### Results for point defects in crystals that contain oxygen: maximum gap near the Fermi level and maximum atomic spin moment

Below are 16 point defects in crystals that contain oxygen. For each, the maximum gap near the Fermi level and maximum atomic spin moment were calculated with HSEsol, using VASP. The structures used here come from an earlier relaxation with PBE.

\begin{tabular}{lrrrr}
\hline
crystal & crystal structure & defect & max. gap near the Fermi level (eV) & max. spin moment of an atom (μB) \\
\hline
HfO2 & P2\_1/c & 25\% Ta & 3.7 & 0.67 \\
SiO2 & P4\_12\_12 & 25\% Ga & 5.7 & 0.19 \\
MgZnO2 & P3m1 & 4.17\% N & 1.8 & 0.46 \\
ZrO2 & P4\_2/nmc & Nb-doped, cell of 24 atoms & 3.3 & 0.77 \\
ZnIn2O4 & spinel & In vacancy, cell of 27 atoms & 0.7 & 0.44 \\
Li6BrClO2 & P4/mmm & Li vacancy (10-fold site), cell of 29 atoms & 5.0 & 0.37 \\
Ba2ScTaO6 & Amm2 & N-doped, cell of 30 atoms & 1.7 & 0.45 \\
Cs2HgO2 & I4/mmm & Cs vacancy, −2\% biaxial strain in the (001) plane, cell of 24 atoms & 3.2 & 0.14 \\
BaSrTi2O6 & Imm2 & Ti vacancy, cell of 29 atoms & 2.5 & 0.46 \\
LiO & P6\_3/mmc & F-doped, cell of 32 atoms & 3.5 & 0.64 \\
GaInO3 & P6\_3/mmc & Zn-doped, cell of 30 atoms & 2.0 & 0.23 \\
ZrHfSi2O8 & I-4m2 & Si vacancy (site 2 of 2), cell of 35 atoms & 3.6 & 0.79 \\
Zn3CdO4 & P3m1 & Zn vacancy (site 1 of 3), cell of 31 atoms & 1.1 & 0.42 \\
ZrHfO4 & P2\_1 & Cu-doped, cell of 24 atoms & 3.8 & 0.41 \\
BPO4 & I-4 & Si-doped, cell of 30 atoms & 7.8 & 0.20 \\
LaCrO3 & R-3c & Ni-doped, cell of 30 atoms & 3.1 & 2.82 \\
\hline
\end{tabular}

The maximum gap near the Fermi level spans a range from 0.7 eV for the In vacancy in ZnIn2O4 to 7.8 eV for Si-doped BPO4. In this table, the maximum atomic spin moment and the maximum gap near the Fermi level show no clear relation. The 3 crystals that contain zinc have a mean maximum gap near the Fermi level of 1.2 eV. For the others, the mean is 3.8 eV.